## Calculated lattice parameter a, density of states at the Fermi level and density for crystals of space group P3m1 that contain carbon

The values in the table are computed ones: the lattice parameter a, density of states at the Fermi level and density of 8 crystals of space group P3m1 that contain carbon, from PBEsol runs in GPAW 26.7.0. Unlike the other columns, the mean atomic mass needs no calculation. It follows from the formula.

```
crystal  a (Å)  mean atomic mass (u)  DOS at the Fermi level (states/eV per atom)  density (g/cm³)
TaNbC    3.102                 95.29                                         0.26            11.55
TaVWC3   3.060                 75.29                                         0.48            12.44
VPbCO    3.238                 71.54                                         0.20             7.63
TaVMoC3  3.056                 60.65                                         0.52            10.06
TaNbVC3  3.088                 60.14                                         0.40             9.70
WSiC2    3.090                 58.99                                         0.26             8.48
TiTaVC3  3.052                 52.63                                         0.33             8.80
SiGeC    3.284                 37.58                                         0.21             4.53
```

In the density of states at the Fermi level column the two ends are TaVMoC3 and VPbCO: TaVMoC3 has the highest density of states at the Fermi level with 0.52 states/eV per atom, and VPbCO the lowest density of states at the Fermi level with 0.20 states/eV per atom. If you compare two crystals from the table, the one with the higher density of states at the Fermi level usually has the smaller lattice parameter a. An example that breaks the trend is TaVWC3, which has a higher density of states at the Fermi level than TiTaVC3 (0.48 states/eV per atom and 0.33 states/eV per atom) but a lattice parameter a that is larger (3.060 Å and 3.052 Å). Averaged over the 5 crystals that contain tantalum, the density of states at the Fermi level is 0.40 states/eV per atom. For the remaining crystals the average is 0.22 states/eV per atom.